### Summary of volume per atom, formation energy and maximum atomic spin moment for crystals of space group R-3

For 14 crystals of space group R-3, the volume per atom, formation energy and maximum atomic spin moment were calculated with PBE in VASP 6.6.1. The results are given in the following table. The mean atomic mass listed in the table is obtained from the formula and not from the calculations.

<table>
<tr><th>crystal</th><th>volume per atom (Å³)</th><th>formation energy (eV/atom)</th><th>mean atomic mass (u)</th><th>max. spin moment of an atom (μB)</th></tr>
<tr><td>ZnNiC2O6</td><td>9.53</td><td>−1.286</td><td>24.4</td><td>1.6</td></tr>
<tr><td>TiNiO3</td><td>10.24</td><td>−2.099</td><td>30.9</td><td>1.5</td></tr>
<tr><td>MgOsO3</td><td>10.70</td><td>−1.510</td><td>52.5</td><td>0.8</td></tr>
<tr><td>La2CrAlO6</td><td>11.55</td><td>−3.054</td><td>45.3</td><td>2.7</td></tr>
<tr><td>La2VMnO6</td><td>12.42</td><td>−2.779</td><td>48.0</td><td>4.1</td></tr>
<tr><td>Ni6Pd14Sb7</td><td>16.12</td><td>−0.278</td><td>99.8</td><td>0.0</td></tr>
<tr><td>MnWF6</td><td>16.50</td><td>−2.352</td><td>44.1</td><td>4.5</td></tr>
<tr><td>Ni6Pd14Bi6Sb</td><td>16.99</td><td>−0.092</td><td>119.2</td><td>0.0</td></tr>
<tr><td>Ni6Pd14Bi7</td><td>17.38</td><td>−0.071</td><td>122.4</td><td>0.0</td></tr>
<tr><td>La2CoNiS6</td><td>18.77</td><td>−1.140</td><td>58.8</td><td>0.5</td></tr>
<tr><td>Ca3MnAg5</td><td>22.98</td><td>−0.157</td><td>79.4</td><td>4.0</td></tr>
<tr><td>Co3CuBi8</td><td>23.97</td><td>0.185</td><td>159.3</td><td>0.0</td></tr>
<tr><td>Fe3NiSb12</td><td>24.03</td><td>−0.081</td><td>105.5</td><td>0.7</td></tr>
<tr><td>NiPd3Sb12</td><td>26.65</td><td>−0.225</td><td>114.9</td><td>0.0</td></tr>
</table>

In general, crystals with a larger maximum atomic spin moment have a lower mean atomic mass, although the relation is not strict. The tendency is not followed by La2VMnO6 and ZnNiC2O6. Here La2VMnO6 has the larger maximum atomic spin moment, 4.1 μB compared with 1.6 μB, while its mean atomic mass of 48.0 u is higher than the value of 24.4 u for ZnNiC2O6.

It should be kept in mind that these calculations do not show whether every crystal listed can be made. Some are known only on paper.